**Point defects in crystals that contain selenium compared by defect formation energy and maximum shift of a host atom**

For 9 point defects in crystals that contain selenium we calculated defect formation energy and maximum shift of a host atom with PBE+D3(BJ), using VASP 6.6.1, and collected the results in the table.

| crystal | crystal structure | defect | defect formation energy (eV) | max. shift of a host atom (Å) |
|---|---|---|---|---|
| Sb4Te5Se | C2/m | Te vacancy (site 2 of 3), cell of 29 atoms | 1.5 | 0.361 |
| Sn2Se3S | P3m1 | Sn-on-S antisite, cell of 24 atoms | 0.9 | 0.237 |
| WMoSeS3 | P3m1 | W-on-Mo antisite, cell of 24 atoms | 0.2 | 0.005 |
| Hf2Te2SeS | P3m1 | H interstitial, cell of 25 atoms | 0.8 | 0.147 |
| NbW3Se4S4 | P3m1 | Nb-on-W antisite (site 2 of 3), cell of 36 atoms | -0.8 | 0.044 |
| PtSnSe3S | P3m1 | Cu interstitial, cell of 25 atoms | 0.7 | 0.345 |
| TeSe5 | C2 | H interstitial, cell of 37 atoms | 1.0 | 0.476 |
| PtSeS | C2/m | Se vacancy, cell of 35 atoms | 2.0 | 0.085 |
| ZrSe2 | CdI2 type | Zr vacancy, cell of 26 atoms | 5.7 | 1.046 |

Crystals with a higher defect formation energy mostly have a larger maximum shift of a host atom as well. Compare the Se vacancy in PtSeS with the Cu interstitial in PtSnSe3S. With 2.0 eV, the Se vacancy in PtSeS has a higher defect formation energy than the Cu interstitial in PtSnSe3S (0.7 eV), and still its maximum shift of a host atom of 0.085 Å is smaller than that of the Cu interstitial in PtSnSe3S, which is 0.345 Å. For the maximum shift of a host atom, the two ends of the table are the W-on-Mo antisite in WMoSeS3 at 0.005 Å and the Zr vacancy in ZrSe2 at 1.046 Å.

Here the defects carry no charge, and their energies refer to exchange of atoms with the pure elements.